The following table holds calculated values of the elastic constant C13, elastic constant C11 and maximum zone-centre phonon frequency without LO shift for 13 crystals that contain strontium. The calculations were done with SevenNet-l3i5+D3(BJ) in SevenNet 0.13.0.

```
crystal	C13 (GPa)	C11 (GPa)	max. phonon at Γ, no LO shift (cm⁻¹)
Sr2I3Br (P3m1)	8.8	25	135
Sr4Sb2O (I4/mmm)	25.5	76	307
Sr2Ca2BiSbO (I4mm)	28.0	81	288
Na2Sr2CS (P-6)	30.0	82	383
BaSrSO (R3m)	38.6	90	316
Sr2NF (R-3m)	29.6	105	396
Sr2SiCO6 (R32)	44.3	118	1344
Sr3TaAl3Si2O14 (P321)	76.2	155	968
SrZn3O4 (R-3m)	97.0	198	509
Sr2ScBiO6 (P4/mmm)	54.6	272	658
Sr2ScNbO6 (P4/mmm)	72.8	317	777
Sr2ScTaO6 (P4/mmm)	72.6	334	791
Sr2NbAlO6 (P4/mmm)	102.0	345	759
```

The elastic constant C13 and the elastic constant C11 broadly rise together: the crystals with a higher elastic constant C13 mostly have a higher elastic constant C11. This does not hold for SrZn3O4 and Sr2ScTaO6. The elastic constant C13 of SrZn3O4 is higher (97.0 GPa against 72.6 GPa), but its elastic constant C11 is lower, at 198 GPa against 334 GPa. The tendency is also broken by Sr3TaAl3Si2O14 and Sr2ScBiO6. Although a higher elastic constant C13 is found for Sr3TaAl3Si2O14 (76.2 GPa, compared with 54.6 GPa for Sr2ScBiO6), its elastic constant C11, 155 GPa, is lower than the 272 GPa of Sr2ScBiO6.